Calculated minimum direct gaps of 18 crystals that contain lead. Method PBEsol, program ABINIT. Crystal structures relaxed with PBE before these calculations. The mean atomic mass is not calculated but taken from the formula.

```
crystal             structure  mean atomic mass (u)  minimum direct gap (eV)
PbTe                rock salt                 167.4                    0.754
Pb5Te4Se               I4/mmm                 162.5                    0.518
Hg2Pb2Te3Se                Cm                 159.7                    0.561
SnPb3Te4               P4/mmm                 156.3                    0.356
Pb3Se2S                  Immm                 135.3                    0.356
Pb2SeS                   R-3m                 131.4                    0.368
CsPbBr3      cubic perovskite                 116.0                    1.683
HfPbSO2                P4/mmm                  89.9                    1.452
CsPbCl3      cubic perovskite                  89.3                    2.075
HfTiPb2O6              P4/mmm                  73.7                    1.688
TiSnPb2O6                I4/m                  67.7                    2.185
ZrTiPb2O6              P4/mmm                  64.9                    1.694
Zn4PbS5                 I-4m2                  62.9                    1.631
SrSn2PbO6               Fm-3m                  62.8                    0.914
SrSn2PbO6               I-42m                  62.8                    1.645
Zr2SnPbO6              P4/mmm                  60.4                    1.988
Ca2PbF6                 P-3m1                  44.6                    4.933
Li8PbO6                   R-3                  23.9                    2.379
```

Mostly, a crystal with a higher mean atomic mass has a smaller minimum direct gap. An exception is CsPbCl3: its mean atomic mass is higher than that of SrSn2PbO6 (Fm-3m) (89.3 u against 62.8 u), yet its minimum direct gap is larger (2.075 eV against 0.914 eV). For the 4 crystals that contain selenium, the mean minimum direct gap is 0.451 eV, compared with 1.813 eV for the rest.